### Band gap, volume per atom and net spin moment per atom of crystals that contain chlorine

Below are the band gap, volume per atom and net spin moment per atom of 14 crystals that contain chlorine. None of these values is measured: each was calculated with PBE, using the unnamed plane-wave code.

| crystal | structure | band gap (eV) | volume per atom (Å³) | net moment per atom (μB) |
|---|---|---|---|---|
| Cs2MoCl6 | Fm-3m | 0.0 | 33.16 | 0.222 |
| Rb2MoCl6 | Fm-3m | 0.0 | 30.06 | 0.222 |
| CsCoCl3 | P6_3/mmc | 0.0 | 28.22 | 0.600 |
| CsRbNi2Cl6 | P-6m2 | 1.2 | 27.25 | 0.400 |
| RbNiCl3 | P6_3/mmc | 1.2 | 26.18 | 0.400 |
| Na6MnCl8 | Fm-3m | 2.6 | 24.27 | 0.333 |
| Mn2BiCl | P-6m2 | 0.2 | 23.82 | 0.000 |
| Na4Li2MnCl8 | I4/mmm | 2.5 | 22.60 | 0.333 |
| Mn2SbCl | P-6m2 | 0.5 | 22.42 | 0.000 |
| GdTaP2Cl2 | R-3m | 0.0 | 22.03 | 1.163 |
| La2Mn2N3Cl3 | P-6m2 | 0.0 | 20.12 | 0.735 |
| Y2Mn2N3Cl3 | P-6m2 | 0.0 | 18.11 | 0.720 |
| Fe3Ni3P4Cl4 | Imm2 | 0.0 | 15.96 | 0.166 |
| Sc2Co2N3Cl3 | P-6m2 | 0.0 | 15.25 | 0.393 |

Knowing the volume per atom of a crystal in this table tells us little about its band gap. For the 3 crystals that contain caesium, the mean volume per atom comes to 29.54 Å³. For all other crystals it is 21.89 Å³.